For 14 crystals of space group P4/mmm, the Fermi velocities listed in the table are results of calculations carried out with Quantum ESPRESSO at the WC level. Before these calculations, all structures were relaxed using PBE. Unlike the other entries, the mean atomic mass is taken from the formula rather than from the calculations.

| crystal | mean atomic mass (u) | mean Fermi velocity (×10⁵ m/s) |
|---|---|---|
| Al2CoNi | 42.90 | 4.425 |
| Al2NiRh | 53.89 | 5.023 |
| Al2CoRh | 53.95 | 3.708 |
| HfTiCN | 63.09 | 6.749 |
| Al2RhMo | 63.21 | 5.396 |
| Al2RhRu | 64.49 | 5.713 |
| Fe2CoPd | 69.26 | 3.413 |
| ZrWN2 | 75.77 | 5.991 |
| RuWN2 | 78.23 | 3.814 |
| CdHgO2 | 86.25 | 3.594 |
| Al2RhIr | 87.27 | 4.534 |
| Cd2TeS | 96.12 | 5.108 |
| InTlSeS | 107.56 | 7.263 |
| NiPt | 126.89 | 3.103 |

Across the table, the mean atomic mass and the Fermi velocity appear largely unrelated. The 3 crystals that contain cobalt have a mean Fermi velocity of 3.849 ×10⁵ m/s, compared with 5.117 ×10⁵ m/s for the remainder.